## Table of density, effective electron mass and static permittivity: crystals that contain aluminium

For 17 crystals that contain aluminium we calculated the density, effective electron mass and static permittivity with PBE in the unnamed plane-wave code. The values are set out in the following table.

```
crystal      structure  density (g/cm³)  electron mass (mₑ)  static relative permittivity
Sc3Al2N5          C2/m              4.1                0.34                         108.6
Sc3AlGaN5          R3m              4.8                0.40                          43.7
LiAlO2            R-3m              3.3                0.50                          12.7
Y2Al3In3N8        Cmm2              5.2                0.23                          12.3
AlInP2             R3m              3.6                0.12                          12.1
YAlGa4N6            Cm              5.3                0.22                          11.8
ScAlGa2N4           Pm              4.6                0.27                          11.3
Al3As2P           P3m1              3.2                0.33                          11.1
AlGa4InN6           Cm              5.7                0.16                          11.1
Al3GaIn2N6          P1              5.2                0.21                          10.9
Al4AsP3     I2_12_12_1              2.7                0.33                          10.7
Al2GaInN4        P-4m2              5.0                0.19                          10.5
ZnAlGaSe4          I-4              4.5                0.16                          10.1
Al3BN4          Cmc2_1              3.3                0.57                           9.8
GaAlN2            P3m1              4.6                0.23                           9.8
GaAlN2              Cm              4.6                0.23                           9.7
NaAlO2            R-3m              3.5                0.38                           9.0
```

Sc3Al2N5 shows the highest static permittivity in the table, at 108.6, whilst NaAlO2 shows the lowest, at 9.0. Comparing density with static permittivity across the table shows no obvious pattern.